Below are 16 crystals that contain zinc, each with its mean nearest-neighbour distance and maximum zone-centre phonon frequency without LO shift as calculated with PBEsol in VASP 6.6.1.

| crystal | structure | mean nearest-neighbour distance (Å) | max. phonon at Γ, no LO shift (cm⁻¹) |
|---|---|---|---|
| Hf2ZnPd | Heusler | 2.84 | 160.29 |
| SrZnPF | P4/nmm | 2.46 | 332.81 |
| ZnAlPd | half-Heusler | 2.54 | 253.68 |
| MgZnSnO4 | Imma | 2.01 | 686.71 |
| Sc2ZnSi | P4/mmm | 2.83 | 277.70 |
| ZnCdSnTe3 | P3m1 | 2.78 | 166.70 |
| Mg2ZnCdSe4 | P4mm | 2.68 | 244.65 |
| ZnCd2SeS2 | Imm2 | 2.41 | 306.61 |
| ZnCdO2 | Pmc2_1 | 2.02 | 523.94 |
| ZnAlSbSe | R3m | 2.51 | 344.73 |
| ZnSiCS | P3m1 | 2.03 | 685.14 |
| ZnAu | Fd-3m | 2.73 | 144.35 |
| Zn3Au | P-6m2 | 2.65 | 216.38 |
| MgZnAsF | P3m1 | 2.15 | 400.74 |
| Zn6TeS5 | P3m1 | 2.34 | 338.93 |
| ZnAg2SnS4 | I-42m | 2.39 | 328.87 |

The table shows a tendency for the maximum zone-centre phonon frequency without LO shift to decrease as the mean nearest-neighbour distance increases. Sc2ZnSi departs from this tendency: its mean nearest-neighbour distance is larger than that of Zn3Au (2.83 Å against 2.65 Å), yet its maximum zone-centre phonon frequency without LO shift is higher (277.70 cm⁻¹ against 216.38 cm⁻¹). ZnAu marks the lower end of the maximum zone-centre phonon frequency without LO shift values with 144.35 cm⁻¹, and MgZnSnO4 the upper end with 686.71 cm⁻¹.